The table lists the band gap, mean nearest-neighbour distance and density of 9 crystals that contain gallium, calculated with LDA in ABINIT.

```
crystal        structure  band gap (eV)  mean nearest-neighbour distance (Å)  density (g/cm³)
LiGa2Ir          Heusler           0.00                                 2.58             10.6
YAl4GaN6            P3m1           2.57                                 1.91              4.3
NbGaPt      half-Heusler           0.46                                 2.58             11.3
GaIn3Sb4           P-43m           0.00                                 2.70              5.8
Li4AlGa3C4         P-43m           1.14                                 2.10              4.5
ScAlGaN3            P3m1           1.26                                 2.08              5.4
AlGa2Sb3            P3m1           0.30                                 2.62              5.3
HfGaNi2          Heusler           0.00                                 2.56             11.7
YGa5N6              P3m1           1.84                                 1.95              6.0
```

Crystals with a larger band gap tend to have a smaller mean nearest-neighbour distance. Despite a band gap of 0.30 eV, larger than the 0.00 eV of HfGaNi2, AlGa2Sb3 has a mean nearest-neighbour distance of 2.62 Å, which is larger than the 2.56 Å of HfGaNi2. Mean band gap: 1.89 eV for the 3 crystals that contain nitrogen, 0.32 eV for the others.